Calculated band gap, electron affinity and ionisation energy of sheets that contain bismuth

For 9 sheets that contain bismuth, the band gap, electron affinity and ionisation energy were calculated with r2SCAN+D4. The calculations were run in VASP 6.6.1, and the results are collected in the table below. Each crystal structure had first been relaxed using PBE+D3(BJ).

| crystal | form | band gap (eV) | electron affinity (eV) | ionisation energy (eV) |
|---|---|---|---|---|
| Bi2Te3 | 3 layers | 0.66 | 4.349 | 5.01 |
| Bi2Te2S | 3 layers | 0.61 | 4.527 | 5.14 |
| BiSb3Te3Se3 | single layer | 0.53 | 4.654 | 5.18 |
| Bi4Te5Se | 2 layers | 0.72 | 4.460 | 5.18 |
| Bi2Sb4Te3Se6 | single layer | 1.04 | 4.573 | 5.61 |
| Bi2Se3 | 3 layers | 0.62 | 5.042 | 5.66 |
| Bi4Se5S | 2 layers | 0.75 | 5.043 | 5.79 |
| Bi2S3 | 2 layers | 1.00 | 5.250 | 6.25 |
| BiClO | single layer | 3.20 | 4.569 | 7.77 |

The band gap ranges from 0.53 eV for BiSb3Te3Se3 to 3.20 eV for BiClO. Crystals with a higher ionisation energy tend to have a larger band gap as well. The tendency does not hold for BiSb3Te3Se3 and Bi2Te3. Of the two, BiSb3Te3Se3 has the higher ionisation energy, at 5.18 eV compared with 5.01 eV. Its band gap, however, is smaller: 0.53 eV compared with 0.66 eV.